The table holds calculated band gaps. It covers 9 crystals of two elements. The method is HLE17, and the program is VASP 6.6.1. The structures used here come from an earlier relaxation with r2SCAN. The mean atomic mass is derived from the formula, not from the calculations.

```json
[
  {"crystal": "BAs", "structure": "zinc blende", "band gap (eV)": 1.9, "mean atomic mass (u)": 43},
  {"crystal": "MoSe2", "structure": "rutile", "band gap (eV)": 0.0, "mean atomic mass (u)": 85},
  {"crystal": "MoN2", "structure": "P6_3/mmc", "band gap (eV)": 1.1, "mean atomic mass (u)": 41},
  {"crystal": "WS3", "structure": "P4/nmm", "band gap (eV)": 0.0, "mean atomic mass (u)": 70},
  {"crystal": "GeO2", "structure": "P3_121", "band gap (eV)": 4.2, "mean atomic mass (u)": 35},
  {"crystal": "WO3", "structure": "P4/nmm", "band gap (eV)": 0.7, "mean atomic mass (u)": 58},
  {"crystal": "SnS2", "structure": "I-42d", "band gap (eV)": 2.4, "mean atomic mass (u)": 61},
  {"crystal": "SnO2", "structure": "C2/m", "band gap (eV)": 1.4, "mean atomic mass (u)": 50},
  {"crystal": "GaN", "structure": "wurtzite", "band gap (eV)": 2.4, "mean atomic mass (u)": 42}
]
```

A higher mean atomic mass tends to go with a smaller band gap. Compare SnS2 with MoN2. The mean atomic mass of SnS2, 61 u, is higher than the 41 u of MoN2. The band gap of SnS2, 2.4 eV, is larger than the 1.1 eV of MoN2. This goes against the tendency.